## Indium-doped crystals: change in volume per atom, maximum gap near the Fermi level and substitution energy from calculation

This table gathers change in volume per atom, maximum gap near the Fermi level and substitution energy for 6 indium-doped crystals. All of them came from PBE calculations run in CP2K.

<table>
<tr><th>crystal</th><th>crystal structure</th><th>defect</th><th>change in volume (%)</th><th>max. gap near the Fermi level (eV)</th><th>substitution energy (eV)</th></tr>
<tr><td>KLaTi2O6</td><td>Amm2</td><td>In-doped, cell of 30 atoms</td><td>3.99</td><td>2.5</td><td>6.851</td></tr>
<tr><td>Si3Ge3N8</td><td>Pm</td><td>In-doped, cell of 28 atoms</td><td>3.67</td><td>2.7</td><td>3.071</td></tr>
<tr><td>MgZnO2</td><td>P4/mmm</td><td>In-doped, +3% biaxial strain in the (001) plane, cell of 32 atoms</td><td>2.38</td><td>0.8</td><td>1.489</td></tr>
<tr><td>SnO2</td><td>Pa-3</td><td>In-doped, cell of 24 atoms</td><td>1.21</td><td>0.5</td><td>1.464</td></tr>
<tr><td>YF3</td><td>ReO3 type</td><td>In-doped, cell of 32 atoms</td><td>-1.42</td><td>5.6</td><td>6.649</td></tr>
<tr><td>ZnHg2Te3</td><td>C2</td><td>In-doped, cell of 24 atoms</td><td>-1.52</td><td>0.2</td><td>0.143</td></tr>
</table>

Crystals with a higher substitution energy mostly had a larger change in volume per atom as well. One exception was In-doped YF3 compared with In-doped MgZnO2. Its substitution energy was higher, at 6.649 eV versus 1.489 eV, but its change in volume per atom, at -1.42 %, was smaller than the 2.38 % of In-doped MgZnO2. For the 3 crystals that contain oxygen, the average change in volume per atom was 2.53 %. The remaining crystals averaged 0.24 %. Each defect carried no charge, and its energy was counted relative to the pure elements with which atoms were exchanged.